Using LAMMPS 22 Jul 2025 with EAM, we calculated the density and mean nearest-neighbour distance of 9 crystals of three elements. The table summarizes the values. No calculation was needed for the mean atomic mass, since it follows from the formula.

```
crystal             density (g/cm³)  mean atomic mass (u)  mean nearest-neighbour distance (Å)
TiAlCu (Imma)                  5.04                  46.1                               2.6552
ZrAlFe4 (F-43m)                7.00                  56.9                               2.5671
FeCo2Ni (R3m)                  8.64                  58.1                               2.5078
Co5Ni4Pd (P3m1)                9.16                  63.6                               2.5007
AlCu2Ag (R-3m)                 7.44                  65.5                               2.6077
FeNi4Pd2 (C2/m)                9.74                  71.9                               2.5126
TiTaMo4 (P2/m)                10.40                 102.1                               2.7435
TaPtMo2 (P4_2/mmc)            14.22                 142.0                               2.6174
Mg3Au8Pd (P-4m2)              13.27                 146.3                               2.8013
```

- At the upper end of the density values is TaPtMo2, with 14.22 g/cm³. At the lower end is TiAlCu, with 5.04 g/cm³.
- The density and the mean atomic mass mostly move in the same direction. A crystal with a higher density usually also has a higher mean atomic mass.
- Comparing FeCo2Ni with AlCu2Ag shows an exception. The density of FeCo2Ni is higher (8.64 g/cm³ against 7.44 g/cm³), while its mean atomic mass is lower (58.1 u against 65.5 u).
- The volume per atom explains the result. At 14.6 Å³, the atoms of AlCu2Ag take up more room than those of FeCo2Ni, at 11.2 Å³. Since density is mean atomic mass divided by volume per atom, this makes AlCu2Ag the less dense crystal despite its heavier atoms.
- Of the crystals in the table, 3 contain aluminium. Their mean density is 6.49 g/cm³, while the remaining crystals average 10.91 g/cm³.